I run SCAN calculations in GPAW for 7 crystals of three elements, and the table shows the resulting maximum atomic spin moments. For the structures, I rely on relaxations done with rev-vdW-DF2 before the present calculations. The mean atomic mass is not a calculated result. It follows from the formula alone.

| crystal | structure | max. spin moment of an atom (μB) | mean atomic mass (u) |
|---|---|---|---|
| ReWSe4 | P-6m2 | 0.786 | 114.32 |
| ReMoTe4 | P-6m2 | 0.787 | 132.09 |
| NiICl | R3m | 1.526 | 73.68 |
| Na2ReI6 | R-3 | 2.315 | 110.40 |
| MnPSe3 | C2/m | 2.959 | 64.56 |
| MnPTe3 | C2/m | 3.263 | 93.74 |
| MnH2O2 | P-3m1 | 4.472 | 17.79 |

The maximum atomic spin moment ranges from 0.786 μB for ReWSe4 up to 4.472 μB for MnH2O2. On the whole, the mean atomic mass falls as the maximum atomic spin moment rises: where the maximum atomic spin moment is larger, the mean atomic mass tends to be lower. Against this tendency, ReMoTe4 has a larger maximum atomic spin moment than ReWSe4 (0.787 μB against 0.786 μB) and yet a higher mean atomic mass (132.09 u against 114.32 u). The mean maximum atomic spin moment is 3.565 μB among the crystals that contain manganese (there are 3) and 1.353 μB among the others.